Below are 8 point defects in crystals that contain nitrogen, each with its distance to the site's neighbours and change in volume per atom as calculated with PET-OMat-S in UPET.

```
crystal     crystal structure                      defect  mean distance to neighbours (Å)  change in volume (%)
InN                  wurtzite                       25% C                            2.233                   1.9
Zr3Hf3C2N2                 Pm   S-doped, cell of 30 atoms                            2.466                   2.6
ZrTi3N4                 Pm-3m   V-doped, cell of 32 atoms                            2.105                  -2.3
Y3Sc2InN6                P3m1  Zr-doped, cell of 36 atoms                            2.276                   0.2
InAlN2                    R3m                     7.14% C                            2.067                   1.2
MoN                    P6_3mc                     12.5% W                            2.174                   0.1
NbN                 NiAs type                     5.56% P                            2.382                   2.6
ScAlN2                   P3m1   O-doped, cell of 36 atoms                            2.110                   0.1
```

Crystals with a larger change in volume per atom mostly have a larger distance to the site's neighbours too. Compare InAlN2 with 7.14% C and MoN with 12.5% W. The change in volume per atom of InAlN2 with 7.14% C is larger, 1.2 % against 0.1 %, but its distance to the site's neighbours is smaller: 2.067 Å against 2.174 Å.